Calculated values of band gaps are reported here for 6 crystals of space group Pmmm. They were obtained with Quantum ESPRESSO 7.5 at the WC level. The structures employed here were taken from earlier relaxations performed with r2SCAN. We note that the mean atomic mass follows from the composition and was not computed.

| crystal | band gap (eV) | mean atomic mass (u) |
|---|---|---|
| Si3GeO8 | 3.99 | 24 |
| ZrTiO4 | 1.91 | 34 |
| Zr3GeO8 | 1.32 | 40 |
| HfTiO4 | 1.93 | 48 |
| ZrTiSi2 | 0.00 | 49 |
| In3Ag12Au | 0.00 | 115 |

As a rule, though not in every case, the mean atomic mass is lower for crystals whose band gap is larger. A comparison of HfTiO4 and ZrTiO4 runs against this tendency. HfTiO4 has the larger band gap of the two (1.93 eV against 1.91 eV), while its mean atomic mass (48 u) is higher than that of ZrTiO4 (34 u). It is well established that WC tends to give band gaps below the measured ones.